**Point defects in crystals that contain germanium compared by density of states near the Fermi level and defect formation energy**

For 17 point defects in crystals that contain germanium, the table gives the density of states near the Fermi level and defect formation energy as calculated with PBEsol in GPAW 26.7.0.

| crystal | crystal structure | defect | DOS within 0.4 eV of the Fermi level (states/eV per atom) | defect formation energy (eV) |
|---|---|---|---|---|
| Si5GeSn2 | R3m | Sn-on-Ge antisite, cell of 32 atoms | 0.08 | 0.250 |
| Si5GeC2 | Amm2 | H interstitial, cell of 33 atoms | 0.20 | 0.823 |
| WMoSi2Ge2 | C2/m | W-on-Mo antisite, cell of 36 atoms | 0.19 | 0.540 |
| SnGeSiC | P6_3mc | C vacancy, cell of 31 atoms | 0.17 | −0.368 |
| Hf3Ge2 | P4/mbm | Hf vacancy (4-fold site), cell of 29 atoms | 0.59 | 1.861 |
| Si2GeC | Pm | Ge vacancy (site 1 of 2), cell of 31 atoms | 0.18 | 1.316 |
| Si2GeSn | P-6m2 | Si vacancy (next to 4 Si), cell of 31 atoms | 0.19 | 2.767 |
| Ge3Sn | P3m1 | Sn-on-Ge antisite (site 5 of 6), cell of 32 atoms | 0.17 | 0.167 |
| ZrTi3Si3Ge | Pm | Ti vacancy (site 1 of 3), cell of 31 atoms | 0.47 | 3.317 |
| Ge7C | P3m1 | C-on-Ge antisite (site 3 of 7), cell of 32 atoms | 0.16 | 2.325 |
| Si6GeC5 | Cm | C-on-Si antisite (site 3 of 6), cell of 36 atoms | 0.09 | 3.147 |
| Ge | diamond | F interstitial, cell of 33 atoms | 0.11 | −1.801 |
| GeSb2Te4 | R-3m | Te-on-Sb antisite, cell of 28 atoms | 0.47 | −0.006 |
| Ge3C | P3m1 | C vacancy, cell of 35 atoms | 0.20 | −1.003 |
| Si3Ge2C | P3m1 | Ge-on-Si antisite (next to 1 C), cell of 24 atoms | 0.14 | 0.446 |
| WSiGe | Amm2 | Ge vacancy (next to 2 Ge, 3 Si and 5 W), cell of 23 atoms | 0.35 | 1.930 |
| Ta5Ge3 | I4/mcm | Ta vacancy (11-fold site), cell of 31 atoms | 0.36 | 2.366 |

With 3.317 eV, the Ti vacancy in ZrTi3Si3Ge tops the table in defect formation energy, and the F interstitial in Ge comes last with −1.801 eV. We find no clear connection between the density of states near the Fermi level and the defect formation energy of these crystals. We consider neutral defects only, and the energies assume atoms exchanged with the pure elements.